The table lists the maximum shift of a host atom and defect formation energy of 10 point defects in crystals that contain arsenic, calculated with PET-OMat-S in UPET.

| crystal | crystal structure | defect | max. shift of a host atom (Å) | defect formation energy (eV) |
|---|---|---|---|---|
| Ga3AsP2 | P3m1 | As-on-P antisite (site 2 of 2), cell of 24 atoms | 0.1 | 0.2 |
| AlGa2Sb2As | P3m1 | Al-on-As antisite, cell of 24 atoms | 0.1 | 1.9 |
| Al5Ga2InAs2P6 | P1 | Cu interstitial, cell of 33 atoms | 0.1 | 1.4 |
| BeGeAsP | Pm | Ge interstitial, cell of 33 atoms | 0.2 | 2.8 |
| LuAsO4 | I4_1/amd | Lu vacancy, cell of 47 atoms | 0.2 | 15.9 |
| Al2AsP | P-4m2 | Al-on-P antisite, cell of 32 atoms | 0.2 | 3.9 |
| Al5SbAs3P | R3m | Sb-on-P antisite, cell of 40 atoms | 0.2 | 1.0 |
| GaAlAs2 | Cm | Al vacancy (site 1 of 3), cell of 23 atoms | 0.3 | 3.5 |
| Ga3BAs4 | P3m1 | B vacancy, cell of 31 atoms | 0.4 | 0.2 |
| GaInAsP | P3m1 | As vacancy (site 3 of 3), cell of 35 atoms | 0.4 | 1.5 |

Averaged over the 6 crystals that contain gallium, the defect formation energy is 1.4 eV. Over the other crystals it is 5.9 eV. For these crystals, the defect formation energy and the maximum shift of a host atom appear unrelated. Energies are for neutral defects. Atoms removed from or added to the crystal are taken from or returned to the pure elements.